Crystals of the Cu3Au type and their mean nearest-neighbour distance, density of states near the Fermi level and Fermi velocity

Below are 11 crystals of the Cu3Au type. We calculated their mean nearest-neighbour distance, density of states near the Fermi level and Fermi velocity with r2SCAN+SOC, using the unnamed code.

| crystal | mean nearest-neighbour distance (Å) | DOS within 0.2 eV of the Fermi level (states/eV per atom) | mean Fermi velocity (×10⁵ m/s) |
|---|---|---|---|
| ThPt3 | 2.978 | 0.606 | 1.727 |
| Ti3Sn | 2.937 | 1.269 | 2.121 |
| ThRh3 | 2.900 | 0.836 | 4.539 |
| PaIr3 | 2.874 | 0.431 | 6.302 |
| Pt3Sn | 2.845 | 0.291 | 2.679 |
| TaPt3 | 2.806 | 1.111 | 2.506 |
| ZrIr3 | 2.797 | 0.650 | 4.978 |
| HfRh3 | 2.768 | 0.821 | 4.529 |
| NbRh3 | 2.734 | 0.525 | 5.453 |
| TaRh3 | 2.732 | 0.492 | 5.525 |
| Cu3Pd | 2.596 | 0.352 | 6.718 |

Compare the mean nearest-neighbour distance and Fermi velocity columns. Mostly, where the mean nearest-neighbour distance is larger, the Fermi velocity is lower. The trend is not strict. For PaIr3 the mean nearest-neighbour distance is 2.874 Å, for HfRh3 it is 2.768 Å. So PaIr3 has the larger mean nearest-neighbour distance. But the Fermi velocity of PaIr3 (6.302 ×10⁵ m/s) is higher than that of HfRh3 (4.529 ×10⁵ m/s). The mean nearest-neighbour distance of TaPt3 is 2.806 Å. That of ZrIr3 is 2.797 Å, almost the same. Still, their Fermi velocity values differ clearly: 2.506 ×10⁵ m/s and 4.978 ×10⁵ m/s.